For 8 films that contain sulfur, the table gives the electron affinity, minimum direct gap and ionisation energy as calculated with PBEsol in PySCF. The crystal structures had been relaxed beforehand with r2SCAN.

| crystal | crystal structure | film | electron affinity (eV) | minimum direct gap (eV) | ionisation energy (eV) |
|---|---|---|---|---|---|
| PtS(101) | P4_2/mmc | 9.0 Å | 5.1 | 0.5 | 5.3 |
| Zr2HfS6(0001) | P-3m1 | 8.7 Å | 4.9 | 0.7 | 5.6 |
| Cd2SeS(10-10) | P6_3mc | 11.0 Å | 4.7 | 0.9 | 5.6 |
| Cd3Se2S(010) | Cmc2_1 | 3.7 Å | 3.8 | 1.9 | 5.7 |
| ZnPbS2(11-20) | R3m | 5.8 Å | 3.7 | 1.9 | 5.4 |
| SnPb4Se3S2(11-20) | R-3m | 8.5 Å | 3.5 | 0.9 | 4.4 |
| KInS2(11-20) | R-3m | 7.9 Å | 2.8 | 2.4 | 5.1 |
| Li2S(110) | antifluorite | 4.0 Å | 1.9 | 3.6 | 5.5 |

A larger minimum direct gap is, for the most part, accompanied by a smaller electron affinity. Compare Cd3Se2S(010) and SnPb4Se3S2(11-20): the first has the larger minimum direct gap, 1.9 eV against 0.9 eV, but its electron affinity is larger, 3.8 eV against 3.5 eV. Of the crystals in the table, PtS(101) has the largest electron affinity, 5.1 eV, and Li2S(110) the smallest electron affinity, 1.9 eV.